This table holds calculated elastic constant C13 and volume per atom for 14 crystals that contain carbon. The method was PET-OMAD-S, and the program UPET. Unlike the other columns, the mean atomic mass was not calculated but derived from the formula.

| crystal | structure | C13 (GPa) | mean atomic mass (u) | volume per atom (Å³) |
|---|---|---|---|---|
| HfV5CN5 | P3m1 | 190.64 | 43 | 9.02 |
| ZrTi2CN2 | I4/mmm | 99.98 | 38 | 10.50 |
| Zr2Ti2CN3 | R3m | 159.29 | 42 | 10.74 |
| HfWMoC3 | P3m1 | 229.36 | 82 | 10.83 |
| Nb6C5N | P-31m | 155.70 | 53 | 10.85 |
| HfTa2C3 | I4/mmm | 105.15 | 96 | 11.31 |
| MgZrOs2C4 | P4mm | 161.85 | 68 | 11.89 |
| Al2CS | R-3m | 44.32 | 25 | 12.01 |
| Ta4BC | I422 | 177.73 | 124 | 13.01 |
| Si13C | R3 | 49.97 | 27 | 18.20 |
| NaTi2PC | P4mm | 17.28 | 32 | 18.77 |
| SiGePbC | R3m | 41.03 | 80 | 19.68 |
| Si3Sn2C | I-4m2 | 70.02 | 56 | 20.07 |
| Si4Ge4SnC | R3m | 48.88 | 53 | 20.09 |

As a tendency, the crystals whose volume per atom is larger show a lower elastic constant C13. An exception is found in Ta4BC and ZrTi2CN2: the volume per atom of Ta4BC is larger (13.01 Å³ against 10.50 Å³), but its elastic constant C13 of 177.73 GPa is higher than the 99.98 GPa of ZrTi2CN2. For the 3 entries that contain hafnium, the mean elastic constant C13 comes to 175.05 GPa. The rest of the table averages 93.28 GPa.